Calculations with Quantum ESPRESSO 7.5 at the PBEsol level have now been completed for 6 films with (110) faces, and the table gives their electron affinity, minimum direct gap and ionisation energy. Before these calculations, all structures were relaxed with r2SCAN.

| crystal | crystal structure | film | electron affinity (eV) | minimum direct gap (eV) | ionisation energy (eV) |
|---|---|---|---|---|---|
| SiO2(110) | C222_1 | 4.4 Å | 2.753 | 5.6 | 8.37 |
| NaH(110) | rock salt | 8.5 Å | 1.413 | 3.4 | 3.99 |
| BeS(110) | zinc blende | 15.5 Å | 3.790 | 3.2 | 6.43 |
| SrC2(110) | I4/mmm | 14.6 Å | 3.070 | 1.8 | 4.63 |
| AlSb(110) | zinc blende | 4.4 Å | 3.768 | 1.6 | 5.20 |
| AlAs(110) | zinc blende | 12.2 Å | 4.362 | 1.5 | 5.33 |

- Among these crystals, SiO2(110) has the largest minimum direct gap (5.6 eV) and AlAs(110) the smallest (1.5 eV).
- As a rule, a larger minimum direct gap goes along with a smaller electron affinity in this table.
- For SiO2(110) and NaH(110), things go the other way: SiO2(110) leads in minimum direct gap with 5.6 eV against 3.4 eV, but its electron affinity is larger, at 2.753 eV compared with 1.413 eV.